### Crystals that contain tin: elastic constant C33, density of states at the Fermi level and bulk modulus

6 crystals that contain tin, elastic constant C33, density of states at the Fermi level and bulk modulus. All values calculated with PBE in the unnamed code.

| crystal | C33 (GPa) | DOS at the Fermi level (states/eV per atom) | bulk modulus (GPa) |
|---|---|---|---|
| Ni6Sn2C (P-62m) | 202.09 | 0.3 | 155 |
| Ni6Sn2P (P-62m) | 162.86 | 0.3 | 143 |
| AlNi6Sn2 (P-62m) | 155.65 | 0.6 | 142 |
| BaSnSeO2 (P4/mmm) | 132.07 | 0.2 | 76 |
| BaSnTeO2 (P4/mmm) | 111.58 | 0.4 | 60 |
| GeSn (R-3m) | 84.47 | 0.2 | 42 |

The highest elastic constant C33 belongs to Ni6Sn2C, at 202.09 GPa. The lowest belongs to GeSn, at 84.47 GPa. Elastic constant C33 and bulk modulus give the same order of the crystals throughout. Crystals that contain nickel (3 of them) average 173.53 GPa in elastic constant C33. The remaining crystals average 109.37 GPa.